**Mean nearest-neighbour distance, density and effective electron mass of crystals of space group P1 that contain oxygen, calculated values**

The following table gives mean nearest-neighbour distance, density and effective electron mass for 16 crystals of space group P1 that contain oxygen. The values were obtained from PBEsol calculations performed with the unnamed code. The mean atomic mass column follows from the formulas and is not an outcome of the calculations.

| crystal | mean nearest-neighbour distance (Å) | density (g/cm³) | electron mass (mₑ) | mean atomic mass (u) |
|---|---|---|---|---|
| AlInSO2 | 1.98 | 4.22 | 0.25 | 41 |
| Sc2AlGa4InO12 | 1.88 | 5.11 | 0.31 | 35 |
| ScAl3Ga4O12 | 1.84 | 4.75 | 0.33 | 30 |
| ScAlGa2O6 | 1.86 | 4.73 | 0.35 | 31 |
| CsK3Tl4O4 | 2.46 | 6.40 | 0.40 | 94 |
| Y5In3O12 | 2.18 | 6.17 | 0.41 | 49 |
| Cs3KTl4O4 | 2.51 | 6.84 | 0.41 | 110 |
| LuScSiGeO7 | 1.76 | 5.27 | 0.49 | 39 |
| TaSbO5 | 1.93 | 6.60 | 0.50 | 55 |
| LaYSiGeO7 | 1.80 | 4.70 | 0.50 | 40 |
| ZrSi3Ge2O12 | 1.67 | 3.35 | 0.61 | 28 |
| Ge3Se5O | 2.19 | 4.76 | 0.62 | 70 |
| Si3GeO8 | 1.63 | 2.24 | 0.66 | 24 |
| Si3SnO8 | 1.65 | 2.42 | 0.86 | 28 |
| TaNbV2O10 | 1.77 | 4.92 | 1.28 | 38 |
| Y2TaNbO8 | 2.03 | 6.84 | 1.48 | 48 |

Crystals with a higher density tend to have a higher mean atomic mass as well. The tendency does not hold for Sc2AlGa4InO12 and AlInSO2. Although Sc2AlGa4InO12 has a higher density (5.11 g/cm³, against 4.22 g/cm³ for AlInSO2), its mean atomic mass of 35 u is lower than the 41 u of AlInSO2. The atoms of AlInSO2 take up more room than those of Sc2AlGa4InO12, at 16.19 Å³ against 11.42 Å³ per atom. This accounts for the lower density of AlInSO2, even though its atoms are heavier on average. ScAl3Ga4O12 and Ge3Se5O have nearly the same density (4.75 g/cm³ and 4.76 g/cm³) but clearly different values of mean atomic mass (30 u and 70 u). The 5 crystals that contain silicon have a mean density of 3.60 g/cm³, compared with 5.58 g/cm³ for the rest.